### Crystals that contain boron: density of states near the Fermi level, degree of spin polarisation near the Fermi level and maximum atomic spin moment

For 12 crystals that contain boron, the density of states near the Fermi level, degree of spin polarisation near the Fermi level and maximum atomic spin moment were calculated with r2SCAN, using VASP 6.6.1. The results are gathered in the table below. The mean atomic mass in the table is not a result of the calculations. It follows directly from the formula.

| crystal | structure | DOS within 0.2 eV of the Fermi level (states/eV per atom) | degree of spin polarisation (%) | max. spin moment of an atom (μB) | mean atomic mass (u) |
|---|---|---|---|---|---|
| CeB6 | Pm-3m | 0.687 | 77.21 | 0.88 | 29.28 |
| TiBO3 | R-3c | 0.614 | 100.00 | 0.92 | 21.33 |
| FeCo2NiB4 | Amm2 | 0.374 | 6.36 | 1.19 | 34.46 |
| Fe2MoB4 | Immm | 0.439 | 30.97 | 1.40 | 35.84 |
| AlInFe4B4 | Cmmm | 0.170 | 34.76 | 1.62 | 40.84 |
| ScFe3B2 | P6/mmm | 0.474 | 51.80 | 1.93 | 39.02 |
| Fe3NiB4 | Imm2 | 0.456 | 0.44 | 2.10 | 33.68 |
| Fe2NiPtB4 | Pm | 0.332 | 7.30 | 2.24 | 51.09 |
| Fe2B | I4/mcm | 0.473 | 52.63 | 2.44 | 40.83 |
| Cr3TlB4 | Pmmm | 0.509 | 40.91 | 2.62 | 50.45 |
| Mn4AlInB4 | Cmmm | 0.396 | 54.24 | 2.83 | 40.48 |
| GdRh3B | Pm-3m | 0.464 | 17.83 | 6.84 | 95.36 |

The maximum atomic spin moment of GdRh3B, 6.84 μB, is the largest in the table, while that of CeB6, 0.88 μB, is the smallest. If we compare the maximum atomic spin moment with the mean atomic mass, we see a general tendency for a larger maximum atomic spin moment to come with a higher mean atomic mass. Mn4AlInB4 and Fe2NiPtB4 are one example that goes against this tendency. Mn4AlInB4 has the larger maximum atomic spin moment (2.83 μB against 2.24 μB), but its mean atomic mass is lower: 40.48 u against 51.09 u.